### The defect formation energy and outward shift of the neighbours of point defects in crystals that contain tantalum

Collected here are the defect formation energy and outward shift of the neighbours of 8 point defects in crystals that contain tantalum, as obtained from PET-OMAD-S calculations in UPET.

| crystal | crystal structure | defect | defect formation energy (eV) | mean outward shift of neighbours (Å) |
|---|---|---|---|---|
| ScTaC2 | P6_3/mmc | Ta-on-Sc antisite, cell of 32 atoms | -1.259 | -0.073 |
| TiTaNbAl9 | Fmm2 | Al vacancy (next to 8 Al, 1 Nb, 2 Ta and 1 Ti), cell of 35 atoms | 2.046 | -0.025 |
| TaNbW5Mo | R3m | W-on-Ta antisite, cell of 32 atoms | 0.172 | -0.019 |
| TaWSi4 | C2/m | Si vacancy (next to 5 Si, 2 Ta and 3 W), cell of 35 atoms | 2.549 | -0.018 |
| TaNb4Mo5 | P4/mmm | Nb-on-Ta antisite, cell of 40 atoms | 0.135 | -0.005 |
| Ta2Be | I4/mcm | Be-on-Ta antisite, cell of 24 atoms | 2.062 | -0.001 |
| Ta6Nb | R-3 | Ta-on-Nb antisite, cell of 35 atoms | -0.005 | 0.011 |
| TaNb3N4 | Pmm2 | Nb vacancy (site 2 of 3), cell of 31 atoms | 1.501 | 0.062 |

Judging from these values, defect formation energy and outward shift of the neighbours are not related in any evident manner. The Si vacancy in TaWSi4 has the highest defect formation energy in the table, 2.549 eV, and the Ta-on-Sc antisite in ScTaC2 the lowest defect formation energy, -1.259 eV.

The defects are neutral, and their energies are for atoms exchanged with the pure elements.